## Calculated band gaps of crystals that contain selenium

The table lists the band gaps of 12 crystals that contain selenium, calculated with RPBE in GPAW 26.7.0. The geometries came from an earlier relaxation with r2SCAN. The mean atomic masses were derived from the formulas alone.

| crystal | mean atomic mass (u) | band gap (eV) |
|---|---|---|
| Cd4Te3Se (Cm) | 113.93 | 0.6 |
| SiSnSe4 (I-4) | 77.11 | 1.7 |
| NbCu3Se3S (R3m) | 69.06 | 1.4 |
| Ba4Ge2Te3Se4S (Pm) | 101.81 | 1.2 |
| Pt2Te3Se (Pm) | 141.99 | 0.0 |
| Li2Se (antifluorite) | 30.95 | 3.6 |
| SiGeSnSe6 (Cc) | 77.03 | 1.3 |
| ZnSnTeSe (Pm) | 97.67 | 0.0 |
| HfTiSe4 (P2_1/m) | 90.37 | 0.4 |
| Ba2GeTeSe2S (Pm) | 94.98 | 1.3 |
| TiSnSe4 (Imma) | 80.41 | 0.0 |
| Hg2TeSe (R3m) | 151.94 | 0.0 |

Where the band gap was larger, the mean atomic mass was usually lower. An exception appeared between Ba4Ge2Te3Se4S and TiSnSe4. The band gap was 1.2 eV for Ba4Ge2Te3Se4S and 0.0 eV for TiSnSe4, but the mean atomic mass was 101.81 u and 80.41 u, so the mean atomic mass of Ba4Ge2Te3Se4S was higher. RPBE band gaps tend to underestimate the measured gaps.